For 9 crystals that contain selenium I have computed the formation energy, density and volume per atom with LDA, using CP2K 2026.2. The results are collected in the table below. I have included the mean atomic mass for reference. It is taken from the formula, not computed.

| crystal | structure | formation energy (eV/atom) | density (g/cm³) | mean atomic mass (u) | volume per atom (Å³) |
|---|---|---|---|---|---|
| MgZn3Se4 | P3m1 | −0.7894 | 4.889 | 67 | 22.8 |
| GeSnSe2S2 | Pm | −0.2992 | 5.314 | 69 | 21.5 |
| Zn3Hg2SeS4 | Imm2 | −0.6199 | 6.200 | 80 | 21.5 |
| GaTlSeS | P3m1 | −0.3768 | 6.507 | 96 | 24.6 |
| Ge2BiSbSe5 | Cm | −0.1902 | 6.313 | 97 | 25.5 |
| MgHgTeSe | Pmm2 | −0.5534 | 5.953 | 108 | 30.1 |
| Sb4Te3Se3 | P2/m | −0.1671 | 6.445 | 111 | 28.5 |
| InSbTe2Se | P2_1/m | −0.2669 | 6.585 | 114 | 28.8 |
| Bi4Te3Se3 | Cm | −0.1847 | 8.131 | 146 | 29.7 |

Of the crystals in the table, Bi4Te3Se3 has the highest density, 8.131 g/cm³, and MgZn3Se4 the lowest, 4.889 g/cm³. I find that mean atomic mass and density tend to rise together: where the mean atomic mass is higher, the density is usually higher as well. A counterexample: MgHgTeSe (mean atomic mass 108 u, density 5.953 g/cm³) and GaTlSeS (mean atomic mass 96 u, density 6.507 g/cm³). The mean atomic mass of MgHgTeSe is higher, yet its density is lower. One might expect MgHgTeSe, with its heavier atoms, to be denser than GaTlSeS. It is not, because each atom in MgHgTeSe occupies 30.1 Å³, compared with 24.6 Å³ in GaTlSeS, and this extra volume more than offsets the extra mass. The mean density is 6.779 g/cm³ for the 4 crystals that contain tellurium and 5.845 g/cm³ for all the others.